Each of the 11 crystals that contain sulfur below appears with its effective electron mass and band gap, computed with PBEsol+D3(BJ) in SIESTA. The crystal structures were relaxed with PBE+D3(BJ) before these calculations. Measured band gaps are usually larger than those obtained with PBEsol+D3(BJ).

```
crystal,structure,electron mass (mₑ),band gap (eV)
Ga3In9TeSe6S5,P31m,0.1,0.5
Sb4Se3SI4,Pm,0.3,1.2
GaInSeS,Cm,0.1,0.7
Al4Te2SeS,P3m1,0.4,0.8
As4Se3SI4,Pm,0.2,0.9
Ga4Se3S,P3m1,0.1,0.9
Ga3In3Se4S2,Cm,0.1,0.5
In8Te2Se3S3,Pm,0.1,0.4
Sn3SeS5,R3,0.3,0.9
Ga4Te2SeS,P3m1,0.1,0.4
Bi4Se3SI4,Pm,0.3,1.4
```

On the whole, the band gap follows the effective electron mass, with a larger effective electron mass usually accompanied by a larger band gap. For Al4Te2SeS and Sb4Se3SI4, the tendency is reversed. Although Al4Te2SeS has the larger effective electron mass (0.4 mₑ against 0.3 mₑ), its band gap of 0.8 eV is smaller than that of Sb4Se3SI4, 1.2 eV. A mean band gap of 1.2 eV holds for the 3 crystals that contain iodine, against 0.6 eV for all others.